Using VASP with PBE, we computed the change in volume per atom and distance to the site's neighbours of 12 point defects in crystals that contain silicon. The table summarizes the results.

| crystal | crystal structure | defect | change in volume (%) | mean distance to neighbours (Å) |
|---|---|---|---|---|
| SiSn | Pmma | 25% Ga | 1.5 | 2.5558 |
| SiO2 | C2 | 25% Ag | -3.3 | 1.9866 |
| Si5Ge2C | I-4 | Mg-doped, cell of 32 atoms | 1.8 | 2.5365 |
| Si2GeSn3N8 | C2 | Al-doped, cell of 28 atoms | 1.8 | 1.8752 |
| TiSi | Pnma | 6.25% Ge | 0.5 | 2.6169 |
| HfTiSi4 | Amm2 | 25% Al | 2.4 | 2.7036 |
| SnSiO4 | Cmmm | N-doped, cell of 24 atoms | 1.0 | 1.7983 |
| SiGe5Sn2 | P3m1 | 20% Ga | -0.2 | 2.5677 |
| SiGe4 | I-4m2 | 6.25% Al | 0.5 | 2.4719 |
| Si7SnC8 | R3m | 14.3% Ga | 2.4 | 2.0065 |
| Ti3IrSi4 | Pm | 25% Ga | 2.2 | 2.6251 |
| Si5GeSn4 | Cm | 25% Sb | 0.6 | 2.6855 |

In this set, the distance to the site's neighbours is largest for HfTiSi4 with 25% Al (2.7036 Å) and smallest for N-doped SnSiO4 (1.7983 Å). Comparing distance to the site's neighbours with change in volume per atom across the table reveals no clear pattern. With almost equal distances to the site's neighbours, 1.9866 Å for SiO2 with 25% Ag and 2.0065 Å for Si7SnC8 with 14.3% Ga, the two still differ clearly in change in volume per atom: -3.3 % against 2.4 %.